## Crystals that contain gallium: formation energy, band gap and volume per atom

r2SCAN calculations in VASP 6.6.1 supply the formation energy, band gap and volume per atom for the 18 crystals that contain gallium of this table.

| crystal | structure | formation energy (eV/atom) | band gap (eV) | volume per atom (Å³) |
|---|---|---|---|---|
| VGaO4 | Cmcm | -2.3564 | 3.5 | 11.525 |
| GaHgSbSe | R3m | -0.2879 | 0.0 | 29.174 |
| LiGaPdCl6 | P-31c | -1.1014 | 0.0 | 20.053 |
| AlGa2P3 | C2 | -0.5942 | 1.9 | 20.322 |
| Y5GaN6 | P-6m2 | -1.5705 | 1.4 | 16.313 |
| TiMn2Ga5 | I4/mmm | -0.3164 | 0.0 | 14.582 |
| Ga4Sb3As | Amm2 | -0.2585 | 0.0 | 27.329 |
| GaO | I4/mmm | -1.7125 | 2.1 | 13.687 |
| AlGa2InSb4 | P222 | 0.0578 | 0.0 | 24.587 |
| GaAuSe2 | P-3m1 | -0.1174 | 0.0 | 20.426 |
| Al2Ga5Ge | P3m1 | 0.1690 | 0.0 | 21.872 |
| GaIn5SbAs5 | Cm | -0.3526 | 0.0 | 28.545 |
| Sc3Al3Ga2B4N12 | P3 | -1.0449 | 2.2 | 9.849 |
| Al5GaSb5As | Pmm2 | -0.2970 | 1.0 | 28.246 |
| Al3GaSb4 | Pm | -0.2381 | 0.9 | 29.381 |
| Ga7Pd3 | Im-3m | -0.4200 | 0.0 | 16.919 |
| Al5GaP4N2 | Cm | -0.7335 | 0.6 | 16.637 |
| AlGa5As2N4 | Cm | -0.4582 | 0.0 | 14.366 |

Where the volume per atom is larger, the formation energy is usually higher as well. One exception is GaHgSbSe. It has a larger volume per atom than Al2Ga5Ge, 29.174 Å³ against 21.872 Å³, but a lower formation energy, -0.2879 eV/atom against 0.1690 eV/atom. At 29.381 Å³, the volume per atom of Al3GaSb4 is the largest in the table. That of Sc3Al3Ga2B4N12, at 9.849 Å³, is the smallest. For the 6 crystals that contain antimony, the mean volume per atom comes to 27.877 Å³. For the others it comes to 16.379 Å³.